The maximum zone-centre phonon frequency without LO shift and formation energy below were calculated for 8 crystals that contain titanium with SevenNet-0, using SevenNet.

| crystal | structure | max. phonon at Γ, no LO shift (cm⁻¹) | formation energy (eV/atom) |
|---|---|---|---|
| TiRe7 | P2/m | 256.21 | −0.103 |
| Ti3Mo2 | R-3m | 175.60 | −0.319 |
| TiTaSiGe | Pm | 338.79 | −0.573 |
| TiPt3 | Cu3Au type | 130.14 | −0.868 |
| Ti2NClF2 | Pmmm | 506.35 | −2.310 |
| Mg4HfTiO8 | P222_1 | 683.44 | −3.000 |
| HfTiO4 | P-4m2 | 664.37 | −3.206 |
| Ba3HfTi2O9 | Pmm2 | 696.69 | −3.226 |

- The highest formation energy belongs to TiRe7 (−0.103 eV/atom), the lowest to Ba3HfTi2O9 (−3.226 eV/atom).
- As formation energy rises, maximum zone-centre phonon frequency without LO shift mostly falls.
- Against this tendency, the formation energy of TiRe7 exceeds that of TiPt3 (−0.103 eV/atom against −0.868 eV/atom), while its maximum zone-centre phonon frequency without LO shift is higher: 256.21 cm⁻¹ against 130.14 cm⁻¹.
- Averaged over the 3 crystals that contain oxygen, the formation energy is −3.144 eV/atom. Over the remaining crystals it is −0.835 eV/atom.

Some of these crystals exist only on paper, and calculations like these do not show which can be made.